# Results for crystals with the fluorite structure: lattice parameter a and density

Listed below are 15 crystals with the fluorite structure together with their lattice parameter a and density, as calculated with PBE using VASP 6.6.1.

\begin{tabular}{lrr}
\hline
crystal & a (Å) & density (g/cm³) \\
\hline
GaH2 & 4.82 & 4.27 \\
ZrB2 & 5.48 & 4.55 \\
BeS2 & 5.68 & 2.65 \\
CuRh2 & 5.69 & 9.69 \\
NbCu2 & 5.91 & 7.04 \\
PdS2 & 5.97 & 5.32 \\
PdPt2 & 6.03 & 15.05 \\
InRu2 & 6.11 & 9.21 \\
IrSn2 & 6.44 & 10.70 \\
CsNb2 & 6.56 & 7.50 \\
TaIn2 & 6.74 & 8.92 \\
CaV2 & 7.03 & 2.72 \\
CuI2 & 7.16 & 5.73 \\
KBe2 & 7.27 & 0.99 \\
RbY2 & 8.14 & 3.24 \\
\hline
\end{tabular}

The values in the table reveal no clear connection between density and lattice parameter a. With 8.14 Å, the lattice parameter a of RbY2 is the largest in the table. That of GaH2, 4.82 Å, is the smallest.